## Bulk modulus, density of states near the Fermi level and formation energy of crystals that contain niobium

The table lists bulk modulus, density of states near the Fermi level and formation energy for 14 crystals that contain niobium, all calculated with r2SCAN in the unnamed code.

| crystal | bulk modulus (GPa) | DOS within 0.2 eV of the Fermi level (states/eV per atom) | formation energy (eV/atom) |
|---|---|---|---|
| Zr2TaNbN4 (P-6m2) | 297.30 | 0.37 | -1.56 |
| TiNbCN (P4/mmm) | 301.23 | 0.36 | -1.21 |
| TiTaNb2C4 (I-4m2) | 308.79 | 0.32 | -0.83 |
| TiTaNb2C4 (P4/mmm) | 309.42 | 0.31 | -0.83 |
| Ta2NbC3 (P-3m1) | 329.32 | 0.31 | -0.73 |
| TaNb3C4 (Pm-3m) | 319.48 | 0.35 | -0.71 |
| Ta2NbP3 (P-3m1) | 183.56 | 0.59 | -0.56 |
| NbVC (P3m1) | 230.67 | 0.41 | -0.55 |
| TiNbSi (P3m1) | 127.26 | 0.66 | -0.10 |
| NbMo (Cmme) | 218.92 | 0.64 | -0.06 |
| Nb2W3 (I4/mmm) | 255.18 | 0.49 | -0.04 |
| Ta2Nb (CdI2 type) | 193.87 | 1.25 | 0.00 |
| TiNbCu2 (Pmmm) | 153.83 | 0.90 | 0.02 |
| Nb5Cr4W (P4/mmm) | 218.65 | 0.90 | 0.15 |

Crystals with a higher bulk modulus mostly have a lower density of states near the Fermi level, though not without exceptions. Compare Ta2Nb with TiNbSi: Ta2Nb has the higher bulk modulus, 193.87 GPa against 127.26 GPa, and still its density of states near the Fermi level (1.25 states/eV per atom) is higher than that of TiNbSi (0.66 states/eV per atom). The 6 crystals that contain carbon have a mean bulk modulus of 299.82 GPa, the others one of 206.07 GPa. Ta2NbC3 shows the highest bulk modulus here (329.32 GPa), TiNbSi the lowest (127.26 GPa).